**Table of mean nearest-neighbour distance and surface energy for films that contain barium**

UPET 0.3.1 calculations with PET-OMat-S supplied the mean nearest-neighbour distance and surface energy of the 12 films that contain barium tabulated below.

```
crystal          crystal structure    film  mean nearest-neighbour distance (Å)  surface energy (J/m²)
BaNiO3(11-20)               P6_3mc   5.6 Å                               2.0183                    0.8
BaSn2PbO6(100)               I-42m   8.8 Å                               2.1545                    0.9
BaNi2As2(100)               I4/mmm   4.2 Å                               2.4725                    0.5
BaMn2As2(101)               I4/mmm  11.2 Å                               2.5598                    0.8
BaPtAs(001)                  P2_13  10.2 Å                               2.7137                    0.6
Ba2SrSi6(11-20)              P-3m1   4.0 Å                               2.7297                    0.6
BaCa2S3(11-20)               P-3m1   8.3 Å                               2.7940                    0.7
BaZn2(001)                    Imma   6.1 Å                               2.8324                    0.5
BaSi(100)                     Cmcm   7.4 Å                               2.9227                    0.6
BaPt(11-20)              NiAs type   7.5 Å                               2.9377                    0.6
Ba2AlSb(010)                  Amm2  10.5 Å                               3.1748                    0.5
Ba2Bi(100)                  I4/mmm   7.8 Å                               3.6141                    0.3
```

In this set the mean nearest-neighbour distance is largest for Ba2Bi(100) (3.6141 Å) and smallest for BaNiO3(11-20) (2.0183 Å). The mean nearest-neighbour distance and the surface energy mostly move in opposite directions in this table. BaCa2S3(11-20) runs against this tendency: its mean nearest-neighbour distance of 2.7940 Å is larger than that of BaNi2As2(100) (2.4725 Å), yet its surface energy, 0.7 J/m², is higher than the 0.5 J/m² of BaNi2As2(100).